## Calculated defect formation energy, outward shift of the neighbours and maximum atomic spin moment of point defects in crystals that contain silicon

Table below has 6 point defects in crystals that contain silicon. Columns: defect formation energy, outward shift of the neighbours and maximum atomic spin moment. All values calculated with LDA in the unnamed plane-wave code.

| crystal | crystal structure | defect | defect formation energy (eV) | mean outward shift of neighbours (Å) | max. spin moment of an atom (μB) |
|---|---|---|---|---|---|
| SiO2 | P3_221 | Si vacancy, cell of 26 atoms | 7.803 | −0.16 | 0.748 |
| CeIr2Si2 | P4/nmm | Si vacancy (5-fold site), cell of 29 atoms | 4.190 | −0.05 | 0.000 |
| Hf2SiSnO8 | I-4m2 | Hf vacancy (4-fold site), cell of 23 atoms | 18.108 | −0.02 | 0.457 |
| Si3SnC4 | P-43m | Sn vacancy, cell of 63 atoms | 5.707 | 0.00 | 0.240 |
| Li2SiO3 | Cmc2_1 | Li vacancy, cell of 47 atoms | 5.707 | 0.14 | 0.138 |
| Si5GeN8 | I-4 | Si vacancy (site 1 of 2), cell of 27 atoms | 11.139 | 0.19 | 0.386 |

Maximum atomic spin moment runs from 0.000 μB for the Si vacancy in CeIr2Si2 up to 0.748 μB for the Si vacancy in SiO2. Crystals with a higher defect formation energy mostly have a larger maximum atomic spin moment too. Not without exceptions. The Hf vacancy in Hf2SiSnO8 is an exception with respect to the Si vacancy in SiO2. Its defect formation energy is higher (18.108 eV against 7.803 eV), but its maximum atomic spin moment is smaller (0.457 μB against 0.748 μB). Of these crystals, 3 contain oxygen. Their maximum atomic spin moments average 0.448 μB, against 0.209 μB for the others. All defects here are neutral. Energies refer to exchange of atoms with the pure elements.